**Gallium vacancies compared by outward shift of the neighbours, defect formation energy and maximum shift of a host atom**

The table below lists the outward shift of the neighbours, defect formation energy and maximum shift of a host atom of 12 gallium vacancies, calculated with MACE-MPA-0 in MACE.

```
crystal	crystal structure	defect	mean outward shift of neighbours (Å)	defect formation energy (eV)	max. shift of a host atom (Å)
ScGa2InO6	R3	Ga vacancy (site 2 of 2), cell of 39 atoms	0.2	7.665	0.23
Al2Ga3InN6	Cm	Ga vacancy (site 1 of 3), cell of 35 atoms	0.3	6.268	0.53
Al2GaBP3N	Amm2	Ga vacancy, cell of 31 atoms	0.3	2.031	0.56
Al3GaO6	R-3	Ga vacancy, cell of 39 atoms	0.1	8.718	0.13
GaAs	R-3m	Ga vacancy, cell of 27 atoms	-0.1	1.215	0.49
GaInAs2	P-4m2	Ga vacancy, cell of 31 atoms	-0.2	1.972	0.22
AlGa2InP4	Cm	Ga vacancy (site 1 of 2), cell of 31 atoms	-0.2	3.063	0.58
ScGaCu2O4	P-3m1	Ga vacancy, cell of 31 atoms	0.2	5.973	0.20
Ga5InN6	R3	Ga vacancy (site 2 of 3), cell of 23 atoms	0.3	6.883	0.30
TbYGa4	P6/mmm	Ga vacancy, cell of 23 atoms	-0.2	1.419	0.25
Hf5Ga3	P6_3/mcm	Ga vacancy, cell of 31 atoms	0.0	2.985	0.16
GaCuSe2	I-42d	Ga vacancy, cell of 31 atoms	-0.1	2.204	0.15
```

In this table, the defect formation energy and the maximum shift of a host atom show no clear relation.

All defects here are neutral. Their energies refer to atoms exchanged with the pure elements.